For 6 crystals of space group Fm-3m, the minimum direct gap and volume per atom were calculated with revPBE, using Quantum ESPRESSO 7.5, and are listed below. The column of mean atomic mass is derived from the formula alone.

```
crystal    mean atomic mass (u)  minimum direct gap (eV)  volume per atom (Å³)
FeSn2H6                      33                      0.2                  10.7
FePb2H6                      53                      0.8                  11.6
Ba2ZnMoO6                    53                      2.3                  14.0
Ba2ZnWO6                     62                      3.1                  14.1
Ba2HfTiO6                    60                      2.4                  14.1
Ba2ZnTeO6                    56                      0.4                  14.3
```

The volume per atom ranges from 10.7 Å³ for FeSn2H6 to 14.3 Å³ for Ba2ZnTeO6. In most cases, a larger volume per atom goes with a higher mean atomic mass. Compared with Ba2ZnWO6, Ba2ZnTeO6 has a larger volume per atom (14.3 Å³ against 14.1 Å³) but a mean atomic mass that is lower (56 u against 62 u). This pair runs against the tendency. A mean volume per atom of 14.1 Å³ is found for the 3 crystals that contain zinc, compared with 12.1 Å³ for the rest. With revPBE, calculated volumes are usually a little too large, which makes the densities a little too low.